Below are mean nearest-neighbour distance and formation energy for 12 crystals that contain silicon, as obtained from calculations with PW91 in SIESTA 5.4.2.

```
crystal,mean nearest-neighbour distance (Å),formation energy (eV/atom)
WSi (CsCl type),2.66,0.179
Li18Si3Ge5 (P3m1),2.58,-0.338
SrSi6 (Cmcm),2.52,-0.110
PtIrSi2 (P2_1/m),2.43,-0.698
Si9Pb (I-4m2),2.42,0.142
Si9Sn (I-4m2),2.41,0.062
TaCoSi2Ge2 (R3m),2.40,-0.071
Ni2Pt2Si3Ge (Pm),2.36,-0.503
Ni2SiGe (Pmn2_1),2.34,-0.343
Si9C (I-4m2),2.27,0.165
MoSiC2 (P3m1),1.95,0.162
ZrSi3GeSnN8 (Pm),1.84,-0.704
```

Formation energy and mean nearest-neighbour distance show no consistent connection in these data. The formation energy of PtIrSi2 (−0.698 eV/atom) is close to that of ZrSi3GeSnN8 (−0.704 eV/atom), while their mean nearest-neighbour distances are 2.43 Å and 1.84 Å.